Computed values of substitution energy, distance to the site's neighbours and change in volume per atom across tin-doped crystals that contain selenium

Calculations with r2SCAN+D3(BJ) in the unnamed plane-wave code were carried out for 9 tin-doped crystals that contain selenium. The table gives the resulting substitution energy, distance to the site's neighbours and change in volume per atom.

| crystal | crystal structure | defect | substitution energy (eV) | mean distance to neighbours (Å) | change in volume (%) |
|---|---|---|---|---|---|
| Cu3PSe4 | I-42m | Sn-doped, cell of 40 atoms | -1.0 | 2.545 | 1.834 |
| Bi3Se4 | R-3m | Sn-doped, cell of 28 atoms | -0.6 | 3.036 | -0.067 |
| Bi3SbTe3Se3 | Cm | Sn-doped, cell of 30 atoms | 0.3 | 3.015 | -1.075 |
| Ga2AgAsSe2 | I-4m2 | Sn-doped, cell of 30 atoms | 1.3 | 2.697 | 2.108 |
| InSe | R3m | Sn-doped, cell of 28 atoms | 1.5 | 2.779 | 0.831 |
| GaIn2Se3 | P1 | Sn-doped, cell of 36 atoms | 1.6 | 2.730 | 1.350 |
| Al3CuP2Se2 | P-4m2 | Sn-doped, cell of 32 atoms | 3.0 | 2.562 | 2.412 |
| AlCuSe2 | I-42d | Sn-doped, cell of 32 atoms | 3.4 | 2.579 | 1.647 |
| MoSe2 | P6_3/mmc | Sn-doped, cell of 24 atoms | 4.6 | 2.664 | 3.955 |

There is a general tendency for the distance to the site's neighbours to be smaller in crystals with a larger change in volume per atom. Not every pair follows the trend, however. Sn-doped MoSe2 has a larger change in volume per atom than Sn-doped Cu3PSe4, with 3.955 % compared with 1.834 %, but its distance to the site's neighbours of 2.664 Å is larger than the 2.545 Å of Sn-doped Cu3PSe4. Another exception is found for Sn-doped Ga2AgAsSe2 and Sn-doped AlCuSe2. Although Sn-doped Ga2AgAsSe2 has the larger change in volume per atom, at 2.108 % against 1.647 %, its distance to the site's neighbours of 2.697 Å is larger than the 2.579 Å obtained for Sn-doped AlCuSe2. Only neutral defects are considered, and the energies refer to exchange of atoms with the pure elements.